Calculations with r2SCAN, run in VASP, supplied the maximum atomic spin moments of the 12 crystals that contain vanadium collected in the table below. The crystal structures used here had previously been brought to equilibrium with PBE+U. The mean atomic mass does not come from the calculations at all but simply from the composition in the formula.

| crystal | structure | mean atomic mass (u) | max. spin moment of an atom (μB) |
|---|---|---|---|
| V2SnO5 | Cmc2_1 | 38 | 1.8 |
| Ca2VRuO6 | P2_1/c | 33 | 1.3 |
| Sr4MgV3O12 | P1 | 36 | 0.9 |
| ScVNi2O6 | P2_1/m | 31 | 1.6 |
| NaVCu2F7 | C2/m | 30 | 1.9 |
| CsVNiF6 | Imma | 40 | 1.8 |
| Sr2NbVO6 | I4/mmm | 42 | 1.7 |
| VMn2Cu3O6 | C2/m | 37 | 3.9 |
| VNiCuO4 | Cmcm | 34 | 1.6 |
| Ba3V4O9 | C2 | 47 | 1.8 |
| SrV2Si2O8 | P-3 | 29 | 1.8 |
| Ba2VInO6 | P-3m1 | 54 | 0.0 |

Of all the crystals listed, VMn2Cu3O6 has the largest maximum atomic spin moment, namely 3.9 μB, and Ba2VInO6 the smallest, namely 0.0 μB. Knowing the maximum atomic spin moment of a crystal here says little about its mean atomic mass, as the two do not follow each other in any clear way. The 3 crystals in the table that contain copper have a mean maximum atomic spin moment of 2.5 μB, compared with 1.4 μB for the rest.